# Crystals of space group P3m1 that contain tellurium: minimum direct gaps

We have now calculated the minimum direct gaps for 9 crystals of space group P3m1 that contain tellurium, using G0W0@PBE in VASP 6.6.1, and the results are collected in the table. Before these calculations, we relaxed all structures with r2SCAN+D3(BJ). The mean atomic mass needs no calculation, since the formula fixes it.

```
crystal    minimum direct gap (eV)  mean atomic mass (u)
W2TeSe2S                     1.218                   114
ScInTe3                      1.268                   109
GaIn3Te4                     0.761                   116
Mo2TeSe2S                    1.094                    85
In4TeSeS2                    0.807                    91
Ga3InTe4                     1.155                   104
Ga4TeSeS2                    1.333                    69
Al4TeSeS2                    2.271                    47
Al2TeSe                      2.330                    65
```

The minimum direct gap is largest for Al2TeSe and smallest for GaIn3Te4, with values of 2.330 eV and 0.761 eV. As a rough rule here, the higher the mean atomic mass, the smaller the minimum direct gap. A case that breaks the pattern is W2TeSe2S next to In4TeSeS2. Its mean atomic mass is higher, 114 u compared with 91 u, and still its minimum direct gap is larger, 1.218 eV compared with 0.807 eV.